# Crystals that contain thallium: computed band gap and formation energy

Calculations with AM05 in VASP were carried out for 7 crystals that contain thallium, and the resulting band gap and formation energy are collected in the table.

```
crystal       structure  band gap (eV)  formation energy (eV/atom)
TiTl2F6           P-3m1          3.889                      -2.687
KTiTlF6            P3m1          3.830                      -2.939
TlPbI3             Cmcm          2.105                      -0.700
InTlPb2I6          Amm2          1.910                      -0.656
Na3Tl2Ag3Se4         Cm          1.098                      -0.458
TlPt5As          P4/mmm          0.000                      -0.144
GaTlSeS             R3m          0.000                      -0.417
```

Where a crystal has a larger band gap than another, its formation energy is in most cases lower. Exceptions exist, such as TiTl2F6 compared with KTiTlF6. The band gap of TiTl2F6 (3.889 eV) is larger than that of KTiTlF6 (3.830 eV), but its formation energy (-2.687 eV/atom) is higher than -2.939 eV/atom.

Calculations of this kind do not show whether all of these crystals can actually be made, and some of them exist only on paper.